The Young's modulus and elastic constant C44 below were calculated for 13 crystals that contain zinc with PBEsol+D3, using SIESTA. Unlike the other columns, mean atomic mass is taken from the formula rather than calculated.

| crystal | structure | mean atomic mass (u) | Young's modulus (GPa) | C44 (GPa) |
|---|---|---|---|---|
| ZnIn2O4 | spinel | 51 | 157.99 | 69.08 |
| LiZnP | half-Heusler | 34 | 129.44 | 60.57 |
| LiZnN | half-Heusler | 29 | 192.85 | 62.46 |
| CdZnS2 | R3m | 60 | 63.76 | 20.91 |
| CdZnS2 | P3m1 | 60 | 63.62 | 20.28 |
| Mg2Zn3O5 | R3m | 32 | 101.36 | 31.08 |
| ZnCdTe2 | R3m | 108 | 46.07 | 15.68 |
| ZnGeBr6 | R3 | 77 | 32.08 | 8.09 |
| ZnTe | wurtzite | 96 | 57.41 | 17.27 |
| Zn3Te2S | I-4m2 | 81 | 65.11 | 31.99 |
| Zn2TeSe | P3m1 | 84 | 57.15 | 17.72 |
| LiZnAs | half-Heusler | 49 | 106.69 | 51.34 |
| ZnS | zinc blende | 49 | 103.42 | 53.94 |

- The highest elastic constant C44 belongs to ZnIn2O4 (69.08 GPa), the lowest to ZnGeBr6 (8.09 GPa).
- By and large, the crystals with the higher elastic constant C44 are also those with the higher Young's modulus.
- Against this tendency, the elastic constant C44 of ZnIn2O4 exceeds that of LiZnN (69.08 GPa against 62.46 GPa), while its Young's modulus is lower: 157.99 GPa against 192.85 GPa.